# Films with (001) faces that contain palladium: density of states near the Fermi level, work function and surface energy

We ran PBEsol calculations in SIESTA 5.4.2 on 8 films with (001) faces that contain palladium, and the table shows the resulting density of states near the Fermi level, work function and surface energy.

| crystal | crystal structure | film | DOS within 0.2 eV of the Fermi level (states/eV per atom) | work function (eV) | surface energy (J/m²) |
|---|---|---|---|---|---|
| PdSe2(001) | Pa-3 | 6.3 Å | 0.281 | 5.036 | 0.4 |
| PdSi(001) | P2_13 | 7.2 Å | 0.326 | 4.651 | 0.9 |
| PdSn4(001) | Ccce | 12.8 Å | 0.464 | 4.160 | 0.9 |
| PdGe(001) | Pnma | 6.2 Å | 0.492 | 4.323 | 1.5 |
| Ni4Pd(001) | C2/m | 15.9 Å | 1.714 | 4.247 | 3.2 |
| Pd2Pt(001) | I4/mmm | 11.9 Å | 1.917 | 5.087 | 2.0 |
| Pd3Pt2(001) | Immm | 13.9 Å | 1.959 | 4.941 | 2.1 |
| Pd(001) | fcc | 7.8 Å | 2.125 | 5.125 | 2.0 |

The density of states near the Fermi level and the surface energy broadly move together here, with a higher density of states near the Fermi level typically paired with a higher surface energy. The tendency does not hold for Pd(001) and Ni4Pd(001). Although the density of states near the Fermi level of Pd(001) is higher (2.125 states/eV per atom against 1.714 states/eV per atom), its surface energy is lower than that of Ni4Pd(001) (2.0 J/m² against 3.2 J/m²).